The table below lists the bulk modulus and Debye temperature of 10 crystals of space group Pm-3m, calculated with PBEsol in VASP 6.6.1. The mean atomic mass is listed for reference and follows from the formula, not from any calculation.

| crystal | bulk modulus (GPa) | mean atomic mass (u) | elastic Debye temperature (K) |
|---|---|---|---|
| Rb4Br3Cl | 14.5 | 77 | 145.30 |
| LiAg3Br4 | 46.9 | 81 | 166.89 |
| BaPb3Te4 | 40.8 | 159 | 168.56 |
| Rb3AgCl4 | 21.3 | 63 | 174.81 |
| SnPb3Te4 | 45.9 | 156 | 194.24 |
| KNa3Cl4 | 23.5 | 31 | 284.38 |
| NbCo2Ag | 192.7 | 80 | 337.60 |
| BaMg3S4 | 62.1 | 42 | 403.89 |
| Y4AsP3 | 89.1 | 65 | 413.28 |
| Sc3AlC | 106.4 | 35 | 653.60 |

The highest Debye temperature belongs to Sc3AlC, at 653.60 K. The lowest belongs to Rb4Br3Cl, at 145.30 K. As a rule, the Debye temperature tends to be higher where the bulk modulus is higher. Against the tendency, the Debye temperature of LiAg3Br4 is lower than that of KNa3Cl4 (166.89 K against 284.38 K), even though LiAg3Br4 has the higher bulk modulus (46.9 GPa against 23.5 GPa).